Here are 7 films with (100) faces that contain gold. Their surface energy and mean nearest-neighbour distance were calculated with EAM in LAMMPS.

```
crystal        crystal structure    film  surface energy (J/m²)  mean nearest-neighbour distance (Å)
Cu5Au2(100)                 C2/m  13.1 Å                   1.68                                2.524
AgAu2Pt3(100)                 C2   9.3 Å                   1.37                                2.690
Au(100)                   I4/mmm  11.9 Å                   1.50                                2.729
Au3Pd(100)                  C2/m  14.1 Å                   1.05                                2.793
AgAu5(100)                  C2/m   7.2 Å                   1.00                                2.808
TiAu4(100)                  I4/m  12.9 Å                   1.19                                2.809
Ag8Au(100)                I4/mmm  17.2 Å                   1.05                                2.839
```

Crystals with a larger mean nearest-neighbour distance mostly have a lower surface energy. An exception: TiAu4(100) has a larger mean nearest-neighbour distance than Au3Pd(100) (2.809 Å, 2.793 Å), and still its surface energy is higher (1.19 J/m², 1.05 J/m²). The surface energy ranges from 1.00 J/m² for AgAu5(100) to 1.68 J/m² for Cu5Au2(100).